Calculated values of formation energy, lattice parameter a and band gap for crystals of space group P4/mmm that contain tin

For 10 crystals of space group P4/mmm that contain tin, we calculated the formation energy, lattice parameter a and band gap with optB88-vdW, using SIESTA 5.4.2. The results are given below. Unlike the other columns, the mean atomic mass is derived from the formula rather than calculated.

| crystal | formation energy (eV/atom) | a (Å) | band gap (eV) | mean atomic mass (u) |
|---|---|---|---|---|
| CaHgSn2 | -0.55 | 4.73 | 0.00 | 119.5 |
| CaMgSn2 | -0.48 | 4.83 | 0.00 | 75.5 |
| BaSn3Pb2O9 | -1.90 | 4.17 | 0.28 | 70.1 |
| Ti2SnPb3O9 | -2.27 | 4.04 | 1.85 | 65.3 |
| ZnCdSn2O4 | -1.12 | 4.90 | 0.00 | 59.9 |
| Rb2Sn2O5 | -1.63 | 4.09 | 0.00 | 54.3 |
| Ba3Ti2SnO9 | -3.21 | 4.09 | 1.73 | 51.4 |
| BaCa2Sn3O9 | -2.42 | 4.12 | 0.50 | 47.8 |
| Sr3Ti2SnO9 | -3.22 | 4.00 | 1.85 | 41.4 |
| Ca3Ti2SnO9 | -3.11 | 3.95 | 1.88 | 31.9 |

Crystals with a larger lattice parameter a tend to have a smaller band gap. BaSn3Pb2O9 departs from this trend. Its lattice parameter a is larger than that of Rb2Sn2O5 (4.17 Å against 4.09 Å), yet its band gap is larger (0.28 eV against 0.00 eV). Along the series Ca3Ti2SnO9 3.95 Å, Sr3Ti2SnO9 4.00 Å, Ba3Ti2SnO9 4.09 Å, each step down the group raises the lattice parameter a. The lattice parameter a spans from 3.95 Å for Ca3Ti2SnO9 to 4.90 Å for ZnCdSn2O4. The 4 crystals that contain titanium have a mean lattice parameter a of 4.02 Å, compared with 4.47 Å for the others.